### Films with (001) faces: electron affinity, surface energy and minimum direct gap

The table lists the electron affinity, surface energy and minimum direct gap of 15 films with (001) faces. All values were calculated with PBEsol in GPAW 26.7.0.

| crystal | crystal structure | film | electron affinity (eV) | surface energy (J/m²) | minimum direct gap (eV) |
|---|---|---|---|---|---|
| KF(001) | rock salt | 21.3 Å | 0.7 | 0.190 | 5.4 |
| AlHO2(001) | Pa-3 | 11.9 Å | 2.7 | 0.977 | 4.3 |
| CaBr2(001) | Pnnm | 6.5 Å | 2.1 | 0.387 | 4.2 |
| MgO(001) | rock salt | 10.5 Å | 1.6 | 1.019 | 3.7 |
| TeO2(001) | P4_32_12 | 11.2 Å | 3.1 | 0.180 | 3.0 |
| ScTaO4(001) | P2/c | 5.1 Å | 3.9 | 1.332 | 2.9 |
| Al2O3(001) | C2/m | 16.4 Å | 3.9 | 1.695 | 2.8 |
| KSbO2(001) | C2/c | 9.2 Å | 2.5 | 0.336 | 2.0 |
| TaNO(001) | P2_1/c | 5.1 Å | 5.0 | 1.740 | 1.9 |
| TiO2(001) | rutile | 7.4 Å | 4.1 | 1.794 | 1.7 |
| LaBiO4(001) | C2/c | 6.2 Å | 4.7 | 0.978 | 0.9 |
| Mg3Zn2O5(001) | Immm | 7.5 Å | 3.2 | 2.194 | 0.9 |
| PbSe(001) | rock salt | 12.3 Å | 3.6 | 0.234 | 0.8 |
| LiScTe4(001) | P2_1/c | 10.4 Å | 4.5 | 0.355 | 0.6 |
| RuSe2(001) | Pa-3 | 11.9 Å | 4.6 | 1.185 | 0.5 |

Of all the crystals, TaNO(001) has the largest electron affinity (5.0 eV). KF(001) has the smallest electron affinity (0.7 eV). In most cases, a larger electron affinity goes with a smaller minimum direct gap. There may be exceptions.

Compare TaNO(001) with PbSe(001). The electron affinity is larger for TaNO(001) (5.0 eV) than for PbSe(001) (3.6 eV). But the minimum direct gap of TaNO(001) (1.9 eV) is larger than that of PbSe(001) (0.8 eV). The same happens with ScTaO4(001) and Mg3Zn2O5(001). ScTaO4(001) has a larger electron affinity than Mg3Zn2O5(001), 3.9 eV compared with 3.2 eV. Its minimum direct gap is larger, though: 2.9 eV compared with 0.9 eV.